# Results: formation energy and band gap of crystals of space group P6_3/mmc that contain oxygen

This page collects the formation energy and band gap of 9 crystals of space group P6_3/mmc that contain oxygen, as calculated with PBE in CP2K.

| crystal | formation energy (eV/atom) | band gap (eV) |
|---|---|---|
| Ca3BPO3 | -2.360 | 2.4 |
| GeO2 | -1.327 | 2.4 |
| BaSnO3 | -1.875 | 2.4 |
| YVO3 | -2.863 | 0.0 |
| Zn2In2O5 | -1.386 | 0.7 |
| AlInO3 | -2.229 | 2.0 |
| TiO2 | -3.005 | 3.2 |
| CoAgO2 | -0.784 | 0.3 |
| YMnO3 | -2.716 | 0.0 |

Across these crystals, the band gap and the formation energy do not appear to be related in any obvious way. The band gaps here come from PBE, which usually gives smaller values than experiment.